## Crystals of space group P-43m that contain sulfur: calculated lattice parameter a and density

Below are 6 crystals of space group P-43m that contain sulfur with their lattice parameter a and density, as calculated using the chgnet package with CHGNet 0.3.0. Mean atomic mass in the table comes from the chemical formula, not from the calculations.

| crystal | mean atomic mass (u) | a (Å) | density (g/cm³) |
|---|---|---|---|
| ZnCu3S4 | 48.03 | 5.2706 | 4.4 |
| Cd4Se3S | 89.83 | 6.1449 | 5.1 |
| ZnHg3S4 | 99.42 | 5.8730 | 6.5 |
| Mg3ZnS4 | 33.32 | 5.6366 | 2.5 |
| ZnCd3S4 | 66.36 | 5.8221 | 4.5 |
| NaLi4Ag3S4 | 41.88 | 6.0619 | 3.7 |

The ranking by mean atomic mass matches the ranking by density entry for entry. At the top of the density range sits ZnHg3S4 with 6.5 g/cm³. At the bottom is Mg3ZnS4 with 2.5 g/cm³.